### Calculated maximum gap near the Fermi level and distance to the site's neighbours of point defects in crystals that contain hafnium

For 7 point defects in crystals that contain hafnium, the maximum gap near the Fermi level and distance to the site's neighbours were calculated with optB88-vdW, using CP2K, and are collected in the table that follows.

| crystal | crystal structure | defect | max. gap near the Fermi level (eV) | mean distance to neighbours (Å) |
|---|---|---|---|---|
| Ba2ZrHfO6 | P4/mmm | Ni-doped, cell of 40 atoms | 2.14 | 2.00 |
| HfTiGe2O8 | Pmm2 | 6.25% Cl | 1.31 | 2.51 |
| HfS2 | CdI2 type | Zr-doped, cell of 27 atoms | 0.99 | 2.58 |
| ZrHf2S6 | P-3m1 | I-doped, cell of 36 atoms | 0.72 | 2.96 |
| Hf3Se5S | – | Te-doped, sheet, cell of 36 atoms | 0.68 | 2.90 |
| Hf2SeS3 | P3m1 | In-doped, cell of 24 atoms | 0.61 | 2.64 |
| HfSe2 | CdI2 type | 11.1% In | 0.57 | 2.79 |

A general tendency may be observed here: the larger the distance to the site's neighbours, the smaller, as a rule, the maximum gap near the Fermi level. The tendency does not hold in every case. Compare I-doped ZrHf2S6 and In-doped Hf2SeS3: the former has the larger distance to the site's neighbours (2.96 Å against 2.64 Å), but its maximum gap near the Fermi level is larger (0.72 eV against 0.61 eV). The maximum gap near the Fermi level ranges from 0.57 eV for HfSe2 with 11.1% In to 2.14 eV for Ni-doped Ba2ZrHfO6.